**Films that contain palladium, density of states near the Fermi level and mean nearest-neighbour distance**

Calculated density of states near the Fermi level and mean nearest-neighbour distance of 18 films that contain palladium are given below. Method: PBEsol. Program: SIESTA 5.4.2.

| crystal | crystal structure | film | DOS within 0.2 eV of the Fermi level (states/eV per atom) | mean nearest-neighbour distance (Å) |
|---|---|---|---|---|
| PdPb2(101) | I4/mcm | 8.9 Å | 0.569 | 2.85 |
| Zr2Pd(100) | I4/mmm | 8.3 Å | 1.047 | 2.80 |
| AuPdSn8(010) | C222 | 17.4 Å | 0.435 | 2.79 |
| PdBi2(110) | C2/m | 8.2 Å | 0.544 | 2.79 |
| La2Au3Pd(110) | – | 8 Å, Pd at the surface | 0.621 | 2.76 |
| Au2Pd3(111) | – | 11 Å, Au at the surface | 1.219 | 2.74 |
| Pd2Pt(001) | I4/mmm | 17.8 Å | 1.960 | 2.73 |
| Pd3Pt2(001) | Immm | 13.9 Å | 1.959 | 2.70 |
| La3Ga4Pd2(10-11) | – | 9 Å, Pd at the surface | 0.874 | 2.68 |
| MgPd(110) | CsCl type | 4.5 Å | 0.330 | 2.68 |
| PdRu2(111) | – | 13 Å, Pd at the surface | 1.208 | 2.61 |
| NiPdBi2(11-20) | P-3m1 | 4.3 Å | 0.541 | 2.60 |
| Ni2Pd3(111) | – | 11 Å, Ni at the surface | 1.911 | 2.57 |
| Co2Pd3(111) | – | 11 Å, Co at the surface | 1.207 | 2.56 |
| CoPdSn2(10-10) | P-3m1 | 3.4 Å | 1.272 | 2.55 |
| Li4NiPdAs4(100) | C2/m | 12.6 Å | 0.223 | 2.53 |
| PdSe2(111) | Pa-3 | 7.2 Å | 0.649 | 2.52 |
| PdPtSi(100) | I-4m2 | 6.0 Å | 0.232 | 2.41 |

Mean nearest-neighbour distance: maximum 2.85 Å (PdPb2(101)), minimum 2.41 Å (PdPtSi(100)). Density of states near the Fermi level and mean nearest-neighbour distance show no clear relation in this table.